### Comparing degree of spin polarisation near the Fermi level and density of states near the Fermi level across crystals of two elements

We calculated degree of spin polarisation near the Fermi level and density of states near the Fermi level for 9 crystals of two elements. The method was LDA and the program was SIESTA 5.4.2. The results are collected in the table below. A different method, PBEsol, was used to relax the structures first.

| crystal | structure | degree of spin polarisation (%) | DOS within 0.2 eV of the Fermi level (states/eV per atom) |
|---|---|---|---|
| Fe3Si | Fm-3m | 2 | 0.9 |
| FeCo4 | I4/mmm | 44 | 1.1 |
| TaCo7 | P4/mmm | 39 | 1.2 |
| Co3Pd2 | R-3m | 68 | 1.0 |
| VAu2 | Immm | 71 | 1.2 |
| MnAu4 | I4/m | 7 | 0.3 |
| Fe2O3 | R-3c | 92 | 0.8 |
| Co2Sb | P4/nmm | 50 | 1.5 |
| AlFe | CsCl type | 68 | 1.1 |

The density of states near the Fermi level and the degree of spin polarisation near the Fermi level show no clear relation in this table. Fe2O3 has the highest degree of spin polarisation near the Fermi level in the table, 92 %. At the other end, Fe3Si has the lowest degree of spin polarisation near the Fermi level, 2 %.